### Calculated maximum gap near the Fermi level, change in volume per atom and maximum atomic spin moment of point defects in crystals that contain bromine

The values in the table below are the maximum gap near the Fermi level, change in volume per atom and maximum atomic spin moment of 18 point defects in crystals that contain bromine, calculated with r2SCAN using VASP 6.6.1.

```
crystal      crystal structure                      defect  max. gap near the Fermi level (eV)  change in volume (%)  max. spin moment of an atom (μB)
Ba4GeBr4                 P-43m                       25% S                                 0.4                -0.728                             0.283
Cs2InAgBr6               Fm-3m                    8.33% Se                                 0.5                 0.127                             0.472
Cs2AgBiBr6               Fm-3m  Te-doped, cell of 30 atoms                                 1.0                 1.496                             0.448
MgInBr3                   Pnma                    4.17% Te                                 1.2                 0.778                             0.296
Mg4AsBr3Cl2              P-62m  Se-doped, cell of 30 atoms                                 1.3                 1.047                             0.287
Mg2VBr6                  P-31m  Zn-doped, cell of 27 atoms                                 1.8                -0.548                             2.668
CsAg2Br3                  Cmcm   S-doped, cell of 24 atoms                                 1.9                -2.773                             0.278
LaBr3                   P6_3/m  Se-doped, cell of 24 atoms                                 2.1                 0.411                             0.487
Ca2Br3Cl                    Pm  Bi-doped, cell of 24 atoms                                 2.1                 1.167                             0.443
ZnH8Br2N4                 C2/m  Si-doped, cell of 30 atoms                                 2.2                13.908                             0.228
Na6BrClO2                Fm-3m   S-doped, cell of 40 atoms                                 2.8                -0.220                             0.116
CsCdBr3               P6_3/mmc  Sb-doped, cell of 30 atoms                                 2.8                 2.494                             0.365
RbKIBr                  P4/mmm  Te-doped, cell of 32 atoms                                 3.1                 0.279                             0.455
CsRbIBr                 P4/mmm                    12.5% Te                                 3.3                -0.017                             0.451
KBr                  CsCl type  Te-doped, cell of 32 atoms                                 3.6                 1.987                             0.414
Cs3RbBr4                 Im-3m  Se-doped, cell of 32 atoms                                 3.7                 0.265                             0.495
RbBr                 rock salt                     6.25% S                                 3.9                -0.296                             0.522
SrBrF                   P4/nmm  Te-doped, cell of 24 atoms                                 4.1                 3.823                             0.424
```

As far as this table goes, the maximum gap near the Fermi level shows no clear dependence on the change in volume per atom. No crystal in the table has a maximum gap near the Fermi level above that of Te-doped SrBrF, which is 4.1 eV, or below that of Ba4GeBr4 with 25% S, which is 0.4 eV. The mean maximum gap near the Fermi level is 3.5 eV for the 4 crystals that contain rubidium and 2.0 eV for all the others.